We consider 11 crystals that contain boron. Their band gap and mean nearest-neighbour distance were computed in GPAW at the PBEsol+D3(BJ) level and are listed below. Unlike the other columns, the mean atomic mass requires no calculation. The formula determines it.

```
crystal,mean atomic mass (u),band gap (eV),mean nearest-neighbour distance (Å)
GaBAsN (P-6m2),42.4,0.512,1.91
B4As3N (P-43m),35.3,0.180,1.82
CeB6 (Pm-3m),29.3,0.000,1.81
MgB2 (P6/mmm),15.3,0.000,1.99
Al2BP3 (P3m1),26.3,0.745,2.16
In2BAsP2 (P3m1),62.9,0.000,2.27
GaBPN (P-6m2),31.4,0.000,1.86
B4AsN3 (P-43m),20.0,0.391,1.68
B6Bi (R-3m),39.1,0.877,1.81
AlGa2B3P3N3 (P-62m),27.8,0.000,1.83
B2AsP (P-4m2),31.9,0.897,1.98
```

No clear connection between the band gap and the mean atomic mass can be seen here.

We should keep in mind that PBEsol+D3(BJ) usually underestimates band gaps compared with measurement.